This table contains 14 crystals of space group C2/m that contain sulfur. Their formation energy and mean nearest-neighbour distance were computed with SevenNet-l3i5 in SevenNet 0.13.0. The mean atomic mass is not a result of the calculations but follows from the chemical formula.

\begin{tabular}{lrrr}
\hline
crystal & formation energy (eV/atom) & mean atomic mass (u) & mean nearest-neighbour distance (Å) \\
\hline
Pb2SeS & -0.5513 & 131.36 & 3.04 \\
Pb5SeS4 & -0.5460 & 124.32 & 3.01 \\
CdPb5Se2S4 & -0.5324 & 119.55 & 2.87 \\
YTaPb2S6 & -1.0039 & 87.66 & 2.57 \\
Hf5S2N5 & -1.6106 & 85.55 & 2.24 \\
Cd4SeS3 & -0.4990 & 78.10 & 2.74 \\
Cd5SeS4 & -0.5019 & 76.93 & 2.71 \\
Ba2LaNbS6 & -1.7002 & 69.88 & 2.65 \\
CoNi2Sn2S2 & -0.3843 & 68.27 & 2.32 \\
GaInS3 & -0.4814 & 56.14 & 2.44 \\
Ba2SO5 & -2.2939 & 48.34 & 1.86 \\
HfTi3S2O6 & -2.4811 & 40.18 & 2.03 \\
Ca4NbPS8 & -1.2384 & 38.62 & 2.50 \\
Sr2MgB2S6 & -1.2377 & 37.59 & 2.10 \\
\hline
\end{tabular}

The largest mean nearest-neighbour distance in the table is found for Pb2SeS (3.04 Å), the smallest for Ba2SO5 (1.86 Å). Crystals with a larger mean nearest-neighbour distance tend to have a higher mean atomic mass as well. One departure is seen for Ba2LaNbS6, whose mean nearest-neighbour distance of 2.65 Å is larger than the 2.24 Å of Hf5S2N5, while its mean atomic mass of 69.88 u is lower than the 85.55 u of Hf5S2N5.